### A comparison of net spin moment per atom and degree of spin polarisation near the Fermi level across crystals of space group P-6m2 that contain tellurium

The table below lists the net spin moment per atom and degree of spin polarisation near the Fermi level of 6 crystals of space group P-6m2 that contain tellurium, as calculated with r2SCAN in VASP 6.6.1. Prior to these calculations, all structures were relaxed with rev-vdW-DF2. Of the quantities listed, only the mean atomic mass is independent of the calculations, since it is fixed by the formula.

```
crystal,net moment per atom (μB),degree of spin polarisation (%),mean atomic mass (u)
TiReTe4,0.13,31.22,124
ReWTe4,0.16,78.06,147
VReTe2Se2,0.27,15.98,108
VWTe2S2,0.17,80.97,92
ReMoTe4,0.16,77.72,132
MnTeS,0.96,39.73,72
```

The table offers no clear connection between the mean atomic mass of a crystal and its degree of spin polarisation near the Fermi level. The degree of spin polarisation near the Fermi level ranges from 15.98 % for VReTe2Se2 to 80.97 % for VWTe2S2.